**Mean nearest-neighbour distance, formation energy and maximum zone-centre phonon frequency without LO shift across crystals of space group I4/m**

This entry covers 11 crystals of space group I4/m. Their mean nearest-neighbour distance, formation energy and maximum zone-centre phonon frequency without LO shift come from MACE-MPA-0 calculations run in MACE 0.3.16.

| crystal | mean nearest-neighbour distance (Å) | formation energy (eV/atom) | max. phonon at Γ, no LO shift (cm⁻¹) |
|---|---|---|---|
| Tl2Te5 | 2.9778 | -0.066 | 135.44 |
| NbNi4 | 2.5238 | -0.217 | 219.64 |
| Ba4MgO5 | 2.4616 | -2.467 | 343.96 |
| Sr2SnPbO6 | 2.2002 | -2.110 | 670.88 |
| Sr2TaBiO6 | 2.1661 | -2.679 | 730.75 |
| NbRuPb2O6 | 2.1625 | -1.689 | 665.10 |
| Ca2NbRuO6 | 2.0978 | -2.496 | 739.74 |
| Y2ScTiO6 | 2.0638 | -3.387 | 694.34 |
| Lu2ScTiO6 | 2.0405 | -3.358 | 748.81 |
| LaLu2AlO6 | 2.0094 | -3.092 | 828.58 |
| La2SiPbO6 | 1.9969 | -2.695 | 686.65 |

Tl2Te5 has the highest formation energy in the table, at -0.066 eV/atom, and Y2ScTiO6 the lowest, at -3.387 eV/atom. The mean nearest-neighbour distance mostly rises along with the formation energy. La2SiPbO6 and Y2ScTiO6 go against this: La2SiPbO6 has a formation energy of -2.695 eV/atom and Y2ScTiO6 one of -3.387 eV/atom, but the mean nearest-neighbour distance is 1.9969 Å for La2SiPbO6 and 2.0638 Å for Y2ScTiO6, so that of La2SiPbO6 is smaller. For the 3 crystals that contain niobium, the mean formation energy is -1.467 eV/atom, while the other crystals average -2.482 eV/atom.